For 12 point defects in crystals that contain germanium, the table reports the outward shift of the neighbours and maximum shift of a host atom, computed at the PET-MAD-S 1.6 level in UPET 0.3.1.

```
crystal    crystal structure                                                defect  mean outward shift of neighbours (Å)  max. shift of a host atom (Å)
SiGe2Pb                 P3m1  Pb vacancy (next to 3 Ge and 1 Si), cell of 31 atoms                                -0.562                           0.76
Ge7C                   P-3m1            Ge vacancy (site 5 of 7), cell of 47 atoms                                -0.415                           0.47
Si3Ge4Sn                Amm2                          Sn vacancy, cell of 31 atoms                                -0.415                           0.59
GeSn             zinc blende                          Ge vacancy, cell of 31 atoms                                -0.408                           0.41
Si3Ge2C                I-4m2                    C-on-Ge antisite, cell of 30 atoms                                -0.354                           0.42
Si2Ge                   P3m1            Si vacancy (site 1 of 8), cell of 47 atoms                                -0.260                           0.31
Si5Ge                   Imm2  Si vacancy (next to 2 Ge and 2 Si), cell of 29 atoms                                -0.240                           0.33
PdPtGe2               Pmn2_1                          Pt vacancy, cell of 31 atoms                                -0.065                           0.16
TaGe2                 P6_222                          Ta vacancy, cell of 26 atoms                                -0.051                           0.19
Si3Ge7                   R3m     Si-on-Ge antisite (site 5 of 7), cell of 30 atoms                                -0.041                           0.04
W2Si3Ge                 Cmmm           W vacancy (next to 10 Si), cell of 23 atoms                                -0.034                           0.04
BaSrGe2O6             P4/mmm                   Ge-on-Sr antisite, cell of 40 atoms                                 0.002                           0.13
```

The maximum shift of a host atom and the outward shift of the neighbours broadly move in opposite directions: where the maximum shift of a host atom is larger, the outward shift of the neighbours is usually smaller. The Ge-on-Sr antisite in BaSrGe2O6 and the Si-on-Ge antisite in Si3Ge7 run against the tendency: with a maximum shift of a host atom of 0.13 Å against 0.04 Å, the Ge-on-Sr antisite in BaSrGe2O6 has the larger maximum shift of a host atom, whereas its outward shift of the neighbours, 0.002 Å against -0.041 Å, is larger.